Using SevenNet 0.13.0 with SevenNet-0, the density, elastic constant C11 and elastic constant C12 were calculated for 6 crystals that contain neodymium, and the results are collected below.

\begin{tabular}{lrrrr}
\hline
crystal & structure & density (g/cm³) & C11 (GPa) & C12 (GPa) \\
\hline
NdY2ClO4 & P4/mmm & 4.872 & 149 & 60.0 \\
Nd2CuS4 & I4/mmm & 5.355 & 172 & 53.0 \\
NdHS & P4/nmm & 5.651 & 159 & 68.3 \\
NdCuO3 & cubic perovskite & 7.536 & 314 & 127.7 \\
NdRuO3 & cubic perovskite & 7.807 & 250 & 131.7 \\
NdIrO3 & cubic perovskite & 9.977 & 305 & 120.4 \\
\hline
\end{tabular}

The density ranges from 4.872 g/cm³ for NdY2ClO4 to 9.977 g/cm³ for NdIrO3. In general, the elastic constant C11 is higher where the density is higher, although the trend is not strict. The tendency does not hold for NdHS and Nd2CuS4. Although NdHS has a higher density (5.651 g/cm³, against 5.355 g/cm³ for Nd2CuS4), its elastic constant C11 of 159 GPa is lower than the 172 GPa of Nd2CuS4.